**Volume per atom and density across crystals that contain antimony**

Let's look at 7 crystals that contain antimony. We use VASP with PBEsol+D3(BJ) to calculate their volume per atom and density, and the table sums them up. One column is not a calculated result: the mean atomic mass, which we read off the formula.

| crystal | structure | mean atomic mass (u) | volume per atom (Å³) | density (g/cm³) |
|---|---|---|---|---|
| Ga3Sb | I4/mmm | 82.73 | 19.62 | 7.002 |
| GaSb | I-4m2 | 95.74 | 21.83 | 7.283 |
| SbAs | R3m | 98.34 | 23.76 | 6.873 |
| In2Sb | P6_3/mmc | 117.13 | 24.89 | 7.815 |
| In3Sb | P4/mmm | 116.55 | 24.98 | 7.749 |
| In3Sb | Cu3Au type | 116.55 | 24.98 | 7.749 |
| PbSb | rock salt | 164.48 | 29.25 | 9.338 |

If we compare any two crystals, the one with the larger volume per atom most often has the higher mean atomic mass as well. One exception shows up with In3Sb (P4/mmm) and In2Sb: In3Sb (P4/mmm) has the larger volume per atom (24.98 Å³ against 24.89 Å³), and still its mean atomic mass is lower, 116.55 u against 117.13 u. Of all these crystals, Ga3Sb shows the smallest volume per atom at 19.62 Å³, while PbSb reaches 29.25 Å³, the largest volume per atom here.